# Films with (110) faces: electron affinity, ionisation energy and minimum direct gap

For 7 films with (110) faces, the electron affinity, ionisation energy and minimum direct gap were calculated with SCAN, using VASP, and the results are collected in the table. The geometries come from a prior relaxation with LDA, a method other than the one used for the properties.

| crystal | crystal structure | film | electron affinity (eV) | ionisation energy (eV) | minimum direct gap (eV) |
|---|---|---|---|---|---|
| CdO(110) | – | 14 Å, Cd at the surface | 5.459 | 5.9 | 0.456 |
| BP(110) | zinc blende | 6.4 Å | 5.140 | 6.0 | 1.762 |
| MgCd3O4(110) | – | 14 Å, Mg at the surface | 4.664 | 5.4 | 0.698 |
| ZnSnSb2(110) | I-42d | 4.4 Å | 4.395 | 4.8 | 0.892 |
| GaSb(110) | zinc blende | 12.8 Å | 4.079 | 4.6 | 0.817 |
| Ta2O5(110) | Cmmm | 11.0 Å | 3.971 | 6.8 | 3.257 |
| AlAgTe2(110) | I-42d | 13.2 Å | 3.899 | 5.5 | 1.785 |

In the minimum direct gap column, the top value is found for Ta2O5(110) and the bottom value for CdO(110), 3.257 eV and 0.456 eV respectively. As a rule, where the minimum direct gap is larger, the electron affinity is smaller. Compare BP(110) with GaSb(110): although BP(110) has the larger minimum direct gap, 1.762 eV as opposed to 0.817 eV, its electron affinity (5.140 eV) is larger than that of GaSb(110) (4.079 eV).